The following table contains the maximum shift of a host atom and outward shift of the neighbours of 10 point defects in crystals that contain phosphorus. All values are calculated, using PBE in VASP.

| crystal | crystal structure | defect | max. shift of a host atom (Å) | mean outward shift of neighbours (Å) |
|---|---|---|---|---|
| BeCdSi2P4 | I-4 | Cd vacancy, cell of 31 atoms | 0.130 | -0.116 |
| GaAlP2 | R3m | Ga-on-P antisite (next to 1 Al and 3 Ga), cell of 28 atoms | 0.141 | 0.091 |
| ZrTiPTe2 | – | Te vacancy (next to 1 Ti and 2 Zr), sheet, cell of 19 atoms | 0.147 | 0.078 |
| Ga5As4P | R3m | As-on-Ga antisite (site 4 of 5), cell of 30 atoms | 0.153 | 0.120 |
| AlIn5As4P2 | Pm | Al-on-In antisite (site 3 of 5), cell of 24 atoms | 0.154 | -0.135 |
| AlIn3As2P2 | R3m | Al-on-As antisite (next to 1 Al and 3 In), cell of 32 atoms | 0.176 | 0.037 |
| Ga2In3Sb2P3 | R3m | P-on-Ga antisite (site 2 of 2), cell of 30 atoms | 0.199 | 0.032 |
| Ga6AsP5 | P3m1 | P vacancy (site 2 of 5), cell of 35 atoms | 0.248 | -0.189 |
| Al3SbP2 | Cc | P vacancy (site 2 of 2), cell of 35 atoms | 0.566 | -0.172 |
| Si3P4 | I-43d | Si vacancy, cell of 27 atoms | 1.137 | -0.488 |

The Si vacancy in Si3P4 shows the largest maximum shift of a host atom, 1.137 Å, whereas the Cd vacancy in BeCdSi2P4 shows the smallest, 0.130 Å. Crystals with a larger maximum shift of a host atom tend to have a smaller outward shift of the neighbours.

The As-on-Ga antisite in Ga5As4P and the Cd vacancy in BeCdSi2P4 run against this tendency. The As-on-Ga antisite in Ga5As4P has the larger maximum shift of a host atom of the two (0.153 Å against 0.130 Å), yet its outward shift of the neighbours is larger (0.120 Å against -0.116 Å). The same departure is seen for the P-on-Ga antisite in Ga2In3Sb2P3 relative to the Al-on-In antisite in AlIn5As4P2. Although the P-on-Ga antisite in Ga2In3Sb2P3 has the larger maximum shift of a host atom (0.199 Å against 0.154 Å for the Al-on-In antisite in AlIn5As4P2), its outward shift of the neighbours, 0.032 Å, is larger than that of the Al-on-In antisite in AlIn5As4P2, which is -0.135 Å. With values of 0.153 Å and 0.154 Å, the As-on-Ga antisite in Ga5As4P and the Al-on-In antisite in AlIn5As4P2 hardly differ in maximum shift of a host atom. Their outward shift of the neighbours, however, is 0.120 Å and -0.135 Å respectively.